### Degree of spin polarisation near the Fermi level, mean nearest-neighbour distance and net spin moment per atom for crystals that contain neodymium

10 crystals that contain neodymium, each with its degree of spin polarisation near the Fermi level, mean nearest-neighbour distance and net spin moment per atom. The numbers come from my r2SCAN calculations in VASP.

| crystal | structure | degree of spin polarisation (%) | mean nearest-neighbour distance (Å) | net moment per atom (μB) |
|---|---|---|---|---|
| NaNdMgHg | F-43m | 49 | 3.301 | 1.13 |
| NdTe | rock salt | 86 | 3.217 | 1.84 |
| LiNdHg2 | Heusler | 55 | 3.172 | 1.03 |
| NdSe | rock salt | 83 | 3.008 | 1.81 |
| NdS | rock salt | 78 | 2.887 | 1.78 |
| NdZn2Si2 | I4/mmm | 55 | 2.587 | 0.70 |
| Nd2O3 | P-3m1 | 100 | 2.371 | 1.20 |
| Nd2CuO4 | I4/mmm | 93 | 2.166 | 0.82 |
| Nd2NiO4 | I4/mmm | 76 | 2.146 | 0.87 |
| NdGaO3 | cubic perovskite | 100 | 2.080 | 0.60 |

The mean nearest-neighbour distance ranges from 2.080 Å for NdGaO3 to 3.301 Å for NaNdMgHg. Where the net spin moment per atom is larger, the mean nearest-neighbour distance is mostly larger as well. Compare NdSe and NaNdMgHg. The net spin moment per atom of NdSe is larger (1.81 μB against 1.13 μB), but its mean nearest-neighbour distance, 3.008 Å, is smaller than that of NaNdMgHg, 3.301 Å. Along the group series NdS 2.887 Å, NdSe 3.008 Å, NdTe 3.217 Å, the mean nearest-neighbour distance grows without a break.